For 9 crystals of space group C2, the minimum direct gaps were computed with HSE06@PBE in GPAW 26.7.0, and the results appear in the table. The calculations started from structures that had already been relaxed with PBE. Unlike the other columns, the mean atomic mass required no calculation beyond the formula.

| crystal | minimum direct gap (eV) | mean atomic mass (u) |
|---|---|---|
| SiO2 | 7.473 | 20 |
| GeO2 | 5.386 | 35 |
| Si3SnO8 | 5.291 | 28 |
| LuInSi2O7 | 5.141 | 42 |
| Al4N3F3 | 4.478 | 21 |
| SnO2 | 3.854 | 50 |
| HfAg2WO6 | 2.909 | 67 |
| Na2BiSbO4 | 2.034 | 55 |
| Al3In2As5 | 1.476 | 69 |

No crystal in the table exceeded the minimum direct gap of SiO2, which came to 7.473 eV, and none fell below the 1.476 eV of Al3In2As5. The mean atomic mass and the minimum direct gap tended to move in opposite directions in this table. Not every pair followed this tendency. GeO2 had the higher mean atomic mass (35 u against 21 u for Al4N3F3), yet its minimum direct gap was larger: 5.386 eV against 4.478 eV. Averaged over the 3 crystals that contain silicon, the minimum direct gap came to 5.968 eV. For the others it was 3.356 eV. These results did not reveal which crystals could be made in practice. Some of them existed only on paper.